Crystals that contain copper compared by maximum atomic spin moment and formation energy

Take 6 crystals that contain copper. Their maximum atomic spin moment and formation energy were worked out with PBE+D3(BJ) in Quantum ESPRESSO 7.5, and that is what the table shows. Unlike the other columns, the mean atomic mass follows from the formula alone.

| crystal | max. spin moment of an atom (μB) | formation energy (eV/atom) | mean atomic mass (u) |
|---|---|---|---|
| Cd3Cu2Sn3O8 (P4mm) | 0.12 | -0.8303 | 59 |
| MgCuO2 (P-6m2) | 0.21 | -1.2976 | 30 |
| GaCuO2 (P3m1) | 0.27 | -1.0132 | 41 |
| CuSe2C2N2 (P-1) | 0.37 | 0.4045 | 39 |
| Mg3CuCl8 (P2/m) | 0.54 | -1.6242 | 35 |
| CuSiO3 (Pmma) | 0.66 | -1.8084 | 28 |

- CuSiO3 comes out with the largest maximum atomic spin moment in the table, 0.66 μB, while Cd3Cu2Sn3O8 has the smallest, 0.12 μB.
- On the whole, the higher the mean atomic mass, the smaller the maximum atomic spin moment, as a rule rather than without fail.
- Compare CuSe2C2N2 with MgCuO2. The mean atomic mass is higher for CuSe2C2N2 (39 u against 30 u), but the maximum atomic spin moment of CuSe2C2N2 is larger (0.37 μB against 0.21 μB).